The effective hole mass, effective electron mass and minimum direct gap of crystals of space group I-4m2

For 12 crystals of space group I-4m2, the table gives the effective hole mass, effective electron mass and minimum direct gap. These are calculated values, obtained with PBE in FLEUR MaX-R8.1. Before these calculations, all structures had been relaxed with PBEsol.

| crystal | hole mass (mₑ) | electron mass (mₑ) | minimum direct gap (eV) |
|---|---|---|---|
| ZrGeO4 | 5.802 | 0.613 | 3.435 |
| Li2YInO4 | 0.857 | 0.404 | 3.093 |
| AlB2PN2 | 0.383 | 0.350 | 1.203 |
| GaB2P3 | 0.257 | 0.335 | 0.484 |
| YSc2InN4 | 0.394 | 0.298 | 0.760 |
| Mg4CdS5 | 0.771 | 0.259 | 2.738 |
| AlGa2N3 | 0.470 | 0.215 | 2.451 |
| AlGa2As2P | 0.179 | 0.086 | 1.343 |
| AlIn2AsP2 | 0.170 | 0.084 | 0.938 |
| Cd3Se2S | 0.204 | 0.078 | 0.734 |
| AlGa2SbAs2 | 0.081 | 0.036 | 0.334 |
| In3AsP2 | 0.068 | 0.025 | 0.307 |

As a rule, the effective hole mass is larger where the effective electron mass is larger, with some exceptions. The trend does not hold for AlB2PN2 and Mg4CdS5. With 0.350 mₑ against 0.259 mₑ, AlB2PN2 has the larger effective electron mass, and still its effective hole mass, at 0.383 mₑ, is smaller than that of Mg4CdS5, at 0.771 mₑ. Comparing GaB2P3 with AlGa2N3 gives a further exception. The effective electron mass is larger for GaB2P3 (0.335 mₑ against 0.215 mₑ), but the effective hole mass of GaB2P3 is smaller (0.257 mₑ against 0.470 mₑ).